# Crystals of three elements compared by volume per atom, transverse speed of sound and longitudinal speed of sound

Using PBEsol in VASP, volume per atom, transverse speed of sound and longitudinal speed of sound were calculated for 7 crystals of three elements, and the table gives the results.

```
crystal,structure,volume per atom (Å³),transverse speed of sound (km/s),longitudinal speed of sound (km/s)
KTlI2,P-3m1,42.273,1.08,2.1
Ba3PbTe4,Pm-3m,39.968,1.73,3.1
SrPbS2,P4/mmm,26.151,2.34,4.2
Sr3V2O8,R-3m,13.871,2.84,5.6
NaZnF3,cubic perovskite,12.771,2.88,5.7
CoNiPd,I4mm,11.901,3.07,5.8
RuWO4,P-42_1m,10.741,3.48,7.0
```

The two orders mirror each other completely: the first crystal by transverse speed of sound is the last by volume per atom, and so on down the list. The volume per atom is largest for KTlI2 (42.273 Å³) and smallest for RuWO4 (10.741 Å³).